### Films that contain bismuth: mean nearest-neighbour distance and surface energy

The table lists the mean nearest-neighbour distance and surface energy of 12 films that contain bismuth, calculated with PET-MAD-S 1.6+D3(BJ) in UPET.

\begin{tabular}{lrrrr}
\hline
crystal & crystal structure & film & mean nearest-neighbour distance (Å) & surface energy (J/m²) \\
\hline
AlBiO3(100) & C2/m & 11.8 Å & 1.944 & 0.428 \\
NaBiS2(010) & Fdd2 & 11.6 Å & 2.658 & 0.453 \\
BaSrBi(100) & Imm2 & 10.3 Å & 3.460 & 0.485 \\
BiSb(11-20) & R3m & 8.8 Å & 2.961 & 0.504 \\
NbVBi2O8(100) & I-4m2 & 11.1 Å & 1.861 & 0.526 \\
Na6BiSb(11-20) & P-6m2 & 13.4 Å & 3.056 & 0.528 \\
Ga2BiSb(110) & I-42d & 6.7 Å & 2.668 & 0.608 \\
Bi2SeO2(101) & I4/mmm & 7.4 Å & 2.306 & 0.657 \\
BiVO4(001) & I4\_1/a & 8.7 Å & 1.822 & 0.658 \\
KBiS2(11-20) & R-3m & 6.1 Å & 2.848 & 0.723 \\
SrMg2Bi2(11-20) & P-3m1 & 9.6 Å & 2.976 & 0.729 \\
SrBi2O6(11-20) & P-31m & 5.6 Å & 2.081 & 1.151 \\
\hline
\end{tabular}

The highest surface energy belongs to SrBi2O6(11-20), at 1.151 J/m². The lowest surface energy belongs to AlBiO3(100), at 0.428 J/m². In this set, the mean nearest-neighbour distance is no guide to the surface energy.